### Computed gap between filled and empty levels and maximum atomic spin moment of point defects in crystals that contain lead

For 8 point defects in crystals that contain lead, we calculated gap between filled and empty levels and maximum atomic spin moment with r2SCAN+rVV10 as implemented in the unnamed code, and the results are collected below. For the structures, we relied on a prior relaxation with PBEsol.

| crystal | crystal structure | defect | gap between filled and empty levels (eV) | max. spin moment of an atom (μB) |
|---|---|---|---|---|
| WPbO4 | I4_1/a | N-doped, cell of 24 atoms | 0.0 | 0.304 |
| PbClF | Pmmn | Se-doped, −2% biaxial strain in the (100) plane, cell of 24 atoms | 0.0 | 0.419 |
| BaTaAlPbO6 | F-43m | N-doped, cell of 30 atoms | 0.0 | 0.606 |
| HfTiPb2O6 | P4mm | Ti vacancy, cell of 39 atoms | 0.4 | 0.586 |
| HfPbO3 | Pbam | In-doped, cell of 40 atoms | 0.5 | 0.155 |
| Sn3PbO4 | – | Sn vacancy (site 1 of 2), sheet, cell of 31 atoms | 0.6 | 0.107 |
| PbCl2 | Pnma | Cl vacancy (3-fold site), cell of 23 atoms | 0.8 | 0.182 |
| ScTaPb2O6 | Amm2 | In-doped, cell of 40 atoms | 0.8 | 0.156 |

For the maximum atomic spin moment, the extremes are N-doped BaTaAlPbO6 (0.606 μB) and the Sn vacancy in Sn3PbO4 (0.107 μB). For most of these crystals, a larger gap between filled and empty levels goes along with a smaller maximum atomic spin moment. The tendency does not hold for the Ti vacancy in HfTiPb2O6 and N-doped WPbO4. The gap between filled and empty levels is 0.4 eV for the Ti vacancy in HfTiPb2O6 and 0.0 eV for N-doped WPbO4, while the maximum atomic spin moment is 0.586 μB and 0.304 μB respectively, so the maximum atomic spin moment of the Ti vacancy in HfTiPb2O6 is larger. The same thing happens with the Cl vacancy in PbCl2 and In-doped HfPbO3. Here the Cl vacancy in PbCl2 has the larger gap between filled and empty levels, 0.8 eV against 0.5 eV, yet its maximum atomic spin moment is larger: 0.182 μB for the Cl vacancy in PbCl2 and 0.155 μB for In-doped HfPbO3.